We calculated the density of states near the Fermi level, work function, surface energy and mean nearest-neighbour distance of 10 films with (10-10) faces with PBE, using the unnamed plane-wave code. The table shows the results.

| crystal | crystal structure | film | DOS within 0.2 eV of the Fermi level (states/eV per atom) | work function (eV) | surface energy (J/m²) | mean nearest-neighbour distance (Å) |
|---|---|---|---|---|---|---|
| NiPd5(10-10) | P-3m1 | 7.2 Å | 1.845 | 4.95 | 1.55 | 2.628 |
| NiMoP2(10-10) | P6_3/mmc | 8.7 Å | 0.553 | 4.94 | 1.63 | 2.317 |
| MoP(10-10) | NiAs type | 14.0 Å | 0.529 | 4.77 | 1.39 | 2.411 |
| CoRh(10-10) | R-3m | 4.6 Å | 1.502 | 4.75 | 2.19 | 2.459 |
| VMoN2(10-10) | P6_3/mmc | 4.8 Å | 0.577 | 4.52 | 2.32 | 2.017 |
| TiNbAl2Ru4(10-10) | R-3m | 3.8 Å | 0.953 | 4.23 | 2.65 | 2.467 |
| HfOs2(10-10) | P6_3/mmc | 13.5 Å | 1.138 | 4.11 | 2.82 | 2.660 |
| SrCu4As2(10-10) | R-3m | 4.9 Å | 0.600 | 3.95 | 0.91 | 2.509 |
| TaVC2(10-10) | R-3m | 3.6 Å | 0.600 | 3.94 | 2.69 | 2.036 |
| TiCoSi(10-10) | P-62m | 20.9 Å | 0.878 | 3.91 | 2.80 | 2.410 |

The density of states near the Fermi level and the mean nearest-neighbour distance tend to rise together: a higher density of states near the Fermi level usually goes with a larger mean nearest-neighbour distance. Compared with MoP(10-10), TaVC2(10-10) has a higher density of states near the Fermi level (0.600 states/eV per atom against 0.529 states/eV per atom) but a smaller mean nearest-neighbour distance (2.036 Å against 2.411 Å), which runs against the trend. HfOs2(10-10) has the largest mean nearest-neighbour distance in the table, 2.660 Å, and VMoN2(10-10) has the smallest, 2.017 Å.